Table of density and mean nearest-neighbour distance for crystals of four elements

For 16 crystals of four elements, the density and mean nearest-neighbour distance were calculated with PBEsol, using Quantum ESPRESSO. The table collects the results. The mean atomic mass in the table follows from the formula alone and needs no calculation.

| crystal | density (g/cm³) | mean atomic mass (u) | mean nearest-neighbour distance (Å) |
|---|---|---|---|
| AlGaPt10P2 (Pmmm) | 16.92 | 151 | 2.5141 |
| BaAuTeF (P4/nmm) | 8.48 | 120 | 2.7538 |
| Cd3HgTe2Se2 (P3m1) | 6.29 | 119 | 2.6898 |
| Ru3OsGeSn3 (P1) | 11.75 | 115 | 2.5583 |
| PdPt2RuGe4 (Pm) | 11.75 | 111 | 2.4701 |
| MgCd4Te3Se2 (I-4m2) | 5.38 | 101 | 2.7121 |
| Ga2In3SbAs4 (Imm2) | 5.55 | 91 | 2.5644 |
| Al4NiPt2Rh (Cmmm) | 10.24 | 82 | 2.5459 |
| TiPbSO2 (Pmm2) | 6.64 | 64 | 2.1098 |
| ZrTi2Pb3O9 (Pmm2) | 7.92 | 64 | 2.0171 |
| TiMnPb2O6 (Fm-3m) | 8.84 | 61 | 2.0712 |
| Sr2CaTa3O9 (P4/mmm) | 7.76 | 60 | 2.1658 |
| Al2In2AsP3 (P3m1) | 4.00 | 56 | 2.4478 |
| Ti4Al2PC (P-3m1) | 4.02 | 36 | 2.3832 |
| SiGe2SnO8 (C2) | 3.82 | 35 | 1.7192 |
| NbCrB7C (Pm) | 4.87 | 23 | 1.8159 |

The largest mean nearest-neighbour distance belongs to BaAuTeF (2.7538 Å), the smallest mean nearest-neighbour distance to SiGe2SnO8 (1.7192 Å). In general, the mean atomic mass is higher where the mean nearest-neighbour distance is larger, though not in every case. The tendency does not hold for MgCd4Te3Se2 and AlGaPt10P2. The mean nearest-neighbour distance of MgCd4Te3Se2 is larger (2.7121 Å against 2.5141 Å), but its mean atomic mass is lower (101 u against 151 u).